Density and mean nearest-neighbour distance of selected crystals that contain vanadium

The table lists the density and mean nearest-neighbour distance of 9 crystals that contain vanadium, calculated with AM05 in SIESTA 5.4.2.

```json
[
  {"crystal": "VTe", "structure": "Cmcm", "density (g/cm³)": 6.995, "mean nearest-neighbour distance (Å)": 2.787},
  {"crystal": "Zr4V4ReW3", "structure": "C2/m", "density (g/cm³)": 10.651, "mean nearest-neighbour distance (Å)": 2.756},
  {"crystal": "VGeSn", "structure": "Fdd2", "density (g/cm³)": 7.899, "mean nearest-neighbour distance (Å)": 2.677},
  {"crystal": "TiVSi2Ge2", "structure": "F222", "density (g/cm³)": 5.948, "mean nearest-neighbour distance (Å)": 2.539},
  {"crystal": "HfTiV2Se8", "structure": "Cmm2", "density (g/cm³)": 6.051, "mean nearest-neighbour distance (Å)": 2.453},
  {"crystal": "V4Ge5Sn", "structure": "I-4", "density (g/cm³)": 6.346, "mean nearest-neighbour distance (Å)": 2.416},
  {"crystal": "ZrTi2V2N5", "structure": "Immm", "density (g/cm³)": 6.233, "mean nearest-neighbour distance (Å)": 2.076},
  {"crystal": "Li2NbVO6", "structure": "Amm2", "density (g/cm³)": 3.163, "mean nearest-neighbour distance (Å)": 1.823},
  {"crystal": "V2O5", "structure": "P-1", "density (g/cm³)": 3.236, "mean nearest-neighbour distance (Å)": 1.671}
]
```

The mean nearest-neighbour distance and the density tend to rise together. Compare TiVSi2Ge2 with V4Ge5Sn: the mean nearest-neighbour distance is 2.539 Å and 2.416 Å respectively, so TiVSi2Ge2 has the larger mean nearest-neighbour distance, yet its density is lower (5.948 g/cm³ against 6.346 g/cm³). The extremes of mean nearest-neighbour distance are VTe with 2.787 Å and V2O5 with 1.671 Å. VTe (2.787 Å) and Zr4V4ReW3 (2.756 Å) are close in mean nearest-neighbour distance. Their densities, 6.995 g/cm³ and 10.651 g/cm³, are not.